### Calculated density, Drude plasma energy and product of resistivity and mean free path of crystals that contain tungsten

Listed here are 7 crystals that contain tungsten together with their density, Drude plasma energy and product of resistivity and mean free path, each calculated with PBE in VASP.

| crystal | structure | density (g/cm³) | Drude plasma energy (eV) | resistivity × mean free path (×10⁻¹⁶ Ω m²) |
|---|---|---|---|---|
| Co2RhW | P4/mmm | 13.328 | 4.0 | 13.918 |
| W4Mo | I4/mmm | 17.158 | 7.4 | 8.181 |
| VW | P4/mmm | 13.134 | 6.4 | 6.955 |
| CoAgW2 | Pmmm | 14.862 | 5.3 | 8.128 |
| KW | CsCl type | 7.273 | 5.2 | 6.659 |
| CuIrW2 | Pmm2 | 17.633 | 4.9 | 9.886 |
| WMo3 | Fm-3m | 12.315 | 7.4 | 7.395 |

CuIrW2 shows the highest density, 17.633 g/cm³, whereas KW shows the lowest, 7.273 g/cm³. Crystals with a larger product of resistivity and mean free path tend to have a higher density as well. Co2RhW and W4Mo run against this tendency. Co2RhW has the larger product of resistivity and mean free path of the two (13.918 ×10⁻¹⁶ Ω m² against 8.181 ×10⁻¹⁶ Ω m²), yet its density is lower (13.328 g/cm³ against 17.158 g/cm³).